Using VASP 6.6.1 at the PBE+D3(BJ) level, we have calculated the lattice parameter a, minimum direct gap, formation energy and density of 9 crystals of space group P3m1 that contain selenium. The results are collected in the table below.

```
crystal,a (Å),minimum direct gap (eV),formation energy (eV/atom),density (g/cm³)
Cd3Te2Se,4.517,0.315,-0.3994,5.71
Bi3Te2Se,4.361,0.262,-0.2340,8.31
Bi5SbTe5Se4,4.262,0.298,-0.2757,7.64
GaTlSeS,3.865,0.249,-0.3482,6.14
AlGaIn2Se3S,3.834,0.638,-0.5370,4.75
Ga4In4Se5S3,3.830,0.605,-0.5340,4.96
Bi5AsTe3Se3,4.246,0.205,-0.1937,8.06
Mg3Te2Se,4.410,1.941,-0.9231,3.70
Mo4Te2Se3S3,3.278,0.645,-0.6565,6.80
```

Within this set, the lattice parameter a shows no evident dependence on the formation energy. Among the 4 crystals that contain sulfur, the mean lattice parameter a is 3.702 Å. The remaining crystals have a mean of 4.359 Å. It should be borne in mind that such calculations cannot show whether every crystal considered here can be made, and some are purely hypothetical.